Summary of surface energy, band gap, work function and mean nearest-neighbour distance across films with (110) faces that contain oxygen

The table below gives the surface energy, band gap, work function and mean nearest-neighbour distance of 7 films with (110) faces that contain oxygen, all calculated with PBE in the unnamed code.

```
crystal,crystal structure,film,surface energy (J/m²),band gap (eV),work function (eV),mean nearest-neighbour distance (Å)
ZnCdO2(110),P4/mmm,4.6 Å,0.4,0.00,4.793,2.16
HfVO4(110),I4_1md,9.5 Å,0.6,0.00,4.948,1.89
IrWO5(110),Amm2,6.8 Å,1.0,0.00,6.493,1.81
SrEuO2(110),P4/mmm,10.3 Å,0.5,0.00,2.094,2.47
IrO2(110),rutile,6.4 Å,1.4,0.00,5.980,1.97
HfO2(110),P4_2/mnm,3.5 Å,2.0,0.00,5.840,2.06
TiTaO4(110),I4_1md,7.1 Å,0.8,0.00,4.382,1.91
```

There is a general tendency for the surface energy to be higher where the work function is larger. IrWO5(110) goes against this: its work function is larger than that of HfO2(110) (6.493 eV against 5.840 eV), yet its surface energy is lower (1.0 J/m² against 2.0 J/m²).